For 12 crystals of space group F-43m, the mean nearest-neighbour distance and density were calculated with SevenNet-0, using SevenNet, and are summarised in the table. Unlike the other values, the mean atomic mass was not calculated but taken from the formula.

| crystal | mean nearest-neighbour distance (Å) | mean atomic mass (u) | density (g/cm³) |
|---|---|---|---|
| YMgAuPb | 3.13 | 129 | 9.1 |
| ReTeS | 2.50 | 115 | 8.4 |
| ZrZnNi4 | 2.53 | 65 | 8.3 |
| KEuHfWO6 | 2.19 | 65 | 7.9 |
| NaEuHfWO6 | 2.18 | 63 | 7.9 |
| LiEuHfWO6 | 2.18 | 62 | 7.7 |
| LaTiAlSnO6 | 2.08 | 43 | 6.1 |
| BaSrMgTeO6 | 2.15 | 47 | 5.8 |
| In5AgS8 | 2.56 | 67 | 4.7 |
| SrSeO4 | 1.91 | 38 | 3.5 |
| Li4CoF7 | 1.87 | 18 | 2.5 |
| Li4MnF7 | 1.88 | 18 | 2.3 |

A general tendency is seen: as the mean nearest-neighbour distance becomes larger, the mean atomic mass mostly becomes higher too. The tendency does not hold for ZrZnNi4 compared with ReTeS. With mean nearest-neighbour distance values of 2.53 Å and 2.50 Å, their mean atomic masses are 65 u and 115 u, so the mean atomic mass of ZrZnNi4 is lower. A similar mean nearest-neighbour distance does not imply a similar mean atomic mass: ReTeS and ZrZnNi4, with 2.50 Å and 2.53 Å, have a mean atomic mass of 115 u and 65 u, respectively.